Each row is one of 16 nitrogen vacancies, and the columns give its maximum shift of a host atom and defect formation energy as calculated with PET-MAD-S 1.6 using UPET.

| crystal | crystal structure | defect | max. shift of a host atom (Å) | defect formation energy (eV) |
|---|---|---|---|---|
| B5As2N3 | R3m | N vacancy (site 3 of 3), cell of 39 atoms | 1.532 | 2.260 |
| Ta4SeS3N4 | I4mm | N vacancy, cell of 23 atoms | 0.145 | 2.189 |
| YInN2 | P4/mmm | N vacancy (next to 2 In and 4 Y), cell of 31 atoms | 0.131 | 2.222 |
| TaMo7N8 | P3m1 | N vacancy (site 4 of 4), cell of 31 atoms | 0.090 | 2.186 |
| HfTiN | Cmmm | N vacancy (next to 2 Hf and 4 Ti), cell of 23 atoms | 0.076 | 4.502 |
| Nb2W2CN3 | Pm | N vacancy (site 1 of 3), cell of 23 atoms | 0.076 | 2.046 |
| HfN | NiAs type | N vacancy, +1% biaxial strain in the (0001) plane, cell of 35 atoms | 0.067 | -0.254 |
| Zr2CN | P4/nmm | N vacancy, cell of 31 atoms | 0.062 | 3.491 |
| W2MoN3 | R32 | N vacancy, cell of 23 atoms | 0.052 | 0.851 |
| Zr2Hf3N5 | C2/m | N vacancy (next to 2 Hf and 4 Zr), cell of 29 atoms | 0.051 | 3.100 |
| VW2N3 | Amm2 | N vacancy (next to 4 V and 2 W), cell of 29 atoms | 0.047 | 2.048 |
| TaNbN | Cm | N vacancy (site 2 of 2), cell of 26 atoms | 0.043 | 3.891 |
| WN | NiAs type | N vacancy, cell of 35 atoms | 0.039 | 0.933 |
| HfTi7N4 | Amm2 | N vacancy (site 1 of 3), cell of 23 atoms | 0.032 | 4.824 |
| ZrN | I4/mmm | N vacancy, −0.75% biaxial strain in the (001) plane, cell of 31 atoms | 0.024 | -0.972 |
| HfTiN2 | P4/mmm | N vacancy (next to 4 Hf and 2 Ti), cell of 31 atoms | 0.014 | 3.147 |

Compare the maximum shift of a host atom and defect formation energy columns: no clear pattern links them. The 3 crystals that contain titanium have a mean defect formation energy of 4.158 eV, the others one of 1.845 eV.